### Calculated values: volume per atom, bulk modulus and Young's modulus of crystals of space group Pm

For 11 crystals of space group Pm, the volume per atom, bulk modulus and Young's modulus were computed with MACE-MPA-0 using MACE, and the results are given in the table. Calculations of this kind do not show whether all of these crystals can be made, and some of them exist only on paper.

<table>
<tr><th>crystal</th><th>volume per atom (Å³)</th><th>bulk modulus (GPa)</th><th>Young's modulus (GPa)</th></tr>
<tr><td>CrMoBiSb3</td><td>24.1</td><td>60</td><td>90.5</td></tr>
<tr><td>ScGa3In4N8</td><td>14.2</td><td>120</td><td>146.8</td></tr>
<tr><td>Zn3CuO4</td><td>12.3</td><td>125</td><td>82.9</td></tr>
<tr><td>Sn2Pb2Te2SeS</td><td>31.3</td><td>29</td><td>36.7</td></tr>
<tr><td>NiPt3Si4</td><td>14.5</td><td>179</td><td>188.2</td></tr>
<tr><td>WPbO5</td><td>14.5</td><td>84</td><td>120.2</td></tr>
<tr><td>Al2Ga2Sb3As</td><td>28.3</td><td>53</td><td>68.6</td></tr>
<tr><td>Ti3TaNbRu5</td><td>15.1</td><td>217</td><td>150.4</td></tr>
<tr><td>Si5Ge3</td><td>21.4</td><td>80</td><td>113.2</td></tr>
<tr><td>NiCuAgSn</td><td>15.6</td><td>99</td><td>73.7</td></tr>
<tr><td>NbV2CN2</td><td>10.5</td><td>270</td><td>212.3</td></tr>
</table>

Across the table, the bulk modulus is usually higher where the Young's modulus is higher. The tendency does not hold for WPbO5 and Zn3CuO4: WPbO5 has the higher Young's modulus of the two, 120.2 GPa against 82.9 GPa, but its bulk modulus, 84 GPa, is lower than that of Zn3CuO4, 125 GPa. Among these crystals, NbV2CN2 shows the highest Young's modulus (212.3 GPa), while Sn2Pb2Te2SeS shows the lowest (36.7 GPa).